Minimum direct gaps of crystals that contain calcium

This table gives 11 crystals that contain calcium with their minimum direct gaps, calculated in ABINIT with G0W0@LDA. The input structures are PBEsol relaxed structures. The mean atomic mass is fixed by the formula and is not a result of the runs.

| crystal | structure | mean atomic mass (u) | minimum direct gap (eV) |
|---|---|---|---|
| CaCl2 | fluorite | 37.0 | 7.76 |
| CaSnO3 | cubic perovskite | 41.4 | 4.62 |
| CaO | rock salt | 28.0 | 6.54 |
| CaI2 | Pnnm | 98.0 | 5.54 |
| CaTiO3 | cubic perovskite | 27.2 | 3.96 |
| CaMg2As2 | P-3m1 | 47.7 | 2.28 |
| CaC2 | I4/mmm | 21.4 | 4.24 |
| CaBe2N2 | P-3m1 | 17.2 | 4.72 |
| CaF2 | fluorite | 26.0 | 11.33 |
| CaCl2 | Pnnm | 37.0 | 8.35 |
| CaBr2 | Pnnm | 66.6 | 6.81 |

Here mean atomic mass says little about minimum direct gap. Series with one element going down its group: CaCl2 (Pnnm) 8.35 eV, CaBr2 6.81 eV, CaI2 5.54 eV. Minimum direct gap falls at each step.